The table gives the band gap, electron affinity and ionisation energy calculated for 13 films with (010) faces. The calculations were performed with VASP at the r2SCAN+D3(BJ) level. The structures used here were obtained from a preceding relaxation with r2SCAN.

| crystal | crystal structure | film | band gap (eV) | electron affinity (eV) | ionisation energy (eV) |
|---|---|---|---|---|---|
| Al5SbAs3P(010) | Cm | 6.1 Å | 0.5 | 4.985 | 5.5 |
| GaIn2SbAs2(010) | Imm2 | 19.3 Å | 0.6 | 4.102 | 4.7 |
| AlIn2Sb2As(010) | Imm2 | 19.8 Å | 0.7 | 4.102 | 4.8 |
| SiGe3(010) | Imm2 | 6.5 Å, H-capped | 1.1 | 3.507 | 4.6 |
| Al3GaIn2As3P3(010) | Cm | 18.2 Å | 1.5 | 4.035 | 5.5 |
| Na3BiO4(010) | P2/c | 13.4 Å | 1.5 | 3.529 | 5.0 |
| AlIn2P3(010) | Cc | 10.5 Å | 1.9 | 3.679 | 5.5 |
| Al3SbPN(010) | Cm | 3.6 Å | 2.2 | 3.631 | 5.8 |
| Ga3AlN4(010) | Cm | 7.9 Å | 2.3 | 3.616 | 5.9 |
| BiSeI(010) | Pnma | 4.2 Å | 2.4 | 3.968 | 6.3 |
| NaHO(010) | P2_1/m | 11.8 Å | 3.2 | 1.109 | 4.3 |
| KClO3(010) | P2_1/m | 16.8 Å | 5.7 | 1.255 | 7.0 |
| CaCl2(010) | Pnnm | 16.2 Å | 5.9 | 2.276 | 8.1 |

The largest band gap in the table is found for CaCl2(010) (5.9 eV), and the smallest for Al5SbAs3P(010) (0.5 eV). A tendency for the electron affinity to be smaller in crystals whose band gap is larger can be seen in the table. An exception is found for BiSeI(010) and SiGe3(010). The band gap of BiSeI(010) is larger (2.4 eV against 1.1 eV), yet its electron affinity is larger (3.968 eV against 3.507 eV).